Crystals that contain germanium: density and mean nearest-neighbour distance

13 crystals that contain germanium were calculated with SevenNet-0 in SevenNet. The table gives their density and mean nearest-neighbour distance. The mean atomic mass is not a calculated result. It follows from the formula.

```
crystal                density (g/cm³)  mean nearest-neighbour distance (Å)  mean atomic mass (u)
EuIr2Ge2 (I4/mmm)                11.99                                2.639                 136.3
Ge2Sn2Pb3C3 (R3m)                 7.74                                2.403                 104.0
ZrGeSb (P4/nmm)                   7.39                                2.860                  95.2
Ni2Pd2SiGe3 (Pm)                  8.13                                2.388                  72.0
Ni3PtSi2Ge2 (Pm)                  8.67                                2.356                  71.6
NiGeAs (half-Heusler)             6.97                                2.518                  68.7
SiGe2 (P6_3/mmc)                  5.25                                2.763                  57.8
HfGeO4 (Cmmm)                     7.79                                1.951                  52.5
HfGeO4 (P-3m1)                    3.40                                1.815                  52.5
FeSiGe (Ima2)                     6.46                                2.403                  52.2
GeSnO4 (P6_3)                     3.30                                1.783                  42.6
Si2GeSnO8 (P-1)                   5.48                                1.823                  31.3
Si3Ge3N8 (Cc)                     4.21                                1.762                  29.6
```

As a rule, the entries with larger mean nearest-neighbour distances also show higher mean atomic masses. The trend breaks for SiGe2 and Ge2Sn2Pb3C3. Although the mean nearest-neighbour distance of SiGe2 is larger, at 2.763 Å against 2.403 Å, its mean atomic mass of 57.8 u is lower than the 104.0 u of Ge2Sn2Pb3C3. The mean nearest-neighbour distance is largest for ZrGeSb at 2.860 Å and smallest for Si3Ge3N8 at 1.762 Å.